**Table of formation energies for crystals that contain tungsten**

Listed here are 8 crystals that contain tungsten with their formation energies. These are calculated values, obtained with RPA@r2SCAN in VASP, not measurements. All structures were first relaxed with r2SCAN+D3(BJ). Only then were the listed properties calculated, with a different method. Unlike the other columns, the mean atomic mass was not calculated but simply taken from the formula.

| crystal | formation energy (eV/atom) | mean atomic mass (u) |
|---|---|---|
| VWS4 (Cm) | -0.992 | 60.50 |
| WMoS4 (Cm) | -1.013 | 68.01 |
| TiWSe2S2 (P3m1) | -0.986 | 75.63 |
| TaWS4 (R3m) | -1.100 | 82.17 |
| WS2 (R3m) | -0.982 | 82.65 |
| ReWSe2S2 (P3m1) | -0.519 | 98.69 |
| WSe2 (P6_3/mmc) | -0.632 | 113.93 |
| WSe2 (R3m) | -0.624 | 113.93 |

Among these crystals the formation energy is highest for ReWSe2S2 and lowest for TaWS4, with values of -0.519 eV/atom and -1.100 eV/atom. As a rule, crystals with a higher mean atomic mass also have a higher formation energy, though the tendency is not strict. TaWS4 and VWS4 show an exception. The mean atomic mass is higher for TaWS4 (82.17 u, against 60.50 u for VWS4), yet the formation energy of TaWS4 is lower: -1.100 eV/atom against -0.992 eV/atom.